## Poisson's ratio, mean nearest-neighbour distance and transverse speed of sound of crystals of four elements

We calculate the Poisson's ratio, mean nearest-neighbour distance and transverse speed of sound of 10 crystals of four elements with PBEsol in VASP 6.6.1 and collect the values in the table below.

```json
[
  {"crystal": "ScAl3Ga2N6", "structure": "C2/m", "Poisson's ratio": 0.22, "mean nearest-neighbour distance (Å)": 2.036, "transverse speed of sound (km/s)": 5.627},
  {"crystal": "Ba2ScNbO6", "structure": "Fm-3m", "Poisson's ratio": 0.24, "mean nearest-neighbour distance (Å)": 2.184, "transverse speed of sound (km/s)": 4.005},
  {"crystal": "AlGa4As4P", "structure": "I-4m2", "Poisson's ratio": 0.25, "mean nearest-neighbour distance (Å)": 2.428, "transverse speed of sound (km/s)": 3.042},
  {"crystal": "Ti2NbCN2", "structure": "I4mm", "Poisson's ratio": 0.23, "mean nearest-neighbour distance (Å)": 2.101, "transverse speed of sound (km/s)": 5.599},
  {"crystal": "CdHg2Te2S", "structure": "P3m1", "Poisson's ratio": 0.36, "mean nearest-neighbour distance (Å)": 2.674, "transverse speed of sound (km/s)": 1.390},
  {"crystal": "K2TaAsO6", "structure": "Fm-3m", "Poisson's ratio": 0.21, "mean nearest-neighbour distance (Å)": 2.047, "transverse speed of sound (km/s)": 4.722},
  {"crystal": "Al4Bi2SbAs", "structure": "P-4m2", "Poisson's ratio": 0.28, "mean nearest-neighbour distance (Å)": 2.630, "transverse speed of sound (km/s)": 2.291},
  {"crystal": "ZrHfGe2O8", "structure": "Cm", "Poisson's ratio": 0.36, "mean nearest-neighbour distance (Å)": 1.865, "transverse speed of sound (km/s)": 3.141},
  {"crystal": "Ni4SiGeO8", "structure": "F-43m", "Poisson's ratio": 0.33, "mean nearest-neighbour distance (Å)": 1.812, "transverse speed of sound (km/s)": 3.776},
  {"crystal": "GaB2SbP2", "structure": "P3m1", "Poisson's ratio": 0.21, "mean nearest-neighbour distance (Å)": 2.112, "transverse speed of sound (km/s)": 4.140}
]
```

The Poisson's ratio and the transverse speed of sound largely move in opposite directions. Ti2NbCN2 breaks the pattern relative to GaB2SbP2. Its Poisson's ratio is higher (0.23 against 0.21), and still its transverse speed of sound is higher (5.599 km/s against 4.140 km/s). The transverse speed of sound peaks at 5.627 km/s for ScAl3Ga2N6 and bottoms out at 1.390 km/s for CdHg2Te2S.